For 8 crystals that contain sulfur, the table gives the band gaps as calculated with r2SCAN. The calculations were run in VASP 6.6.1. These values were computed on structures that had already been relaxed with PBEsol. The mean atomic mass in the table is not a result of the calculations. It follows directly from the formula.

```
crystal     structure  mean atomic mass (u)  band gap (eV)
Co3Sn2S2         R-3m                 68.33            0.0
Sn2TeS           R-3m                 99.27            0.0
ReW2S6O3         Cmmm                 66.19            0.0
Mg3ZnS4         P-6m2                 33.32            2.2
SnS2           rutile                 60.94            0.0
KYS2             R-3m                 48.03            2.7
Mg3CdS4         P-6m2                 39.20            2.5
Li2Ga2Se3S         Cm                 52.79            0.2
```

The 3 crystals that contain tin have a mean band gap of 0.0 eV, the others one of 1.5 eV. As a rule, a larger band gap goes with a lower mean atomic mass in this table, with some exceptions. Compare KYS2 and Mg3ZnS4: the band gap is larger for KYS2 (2.7 eV, against 2.2 eV), but the mean atomic mass is higher (48.03 u, against 33.32 u).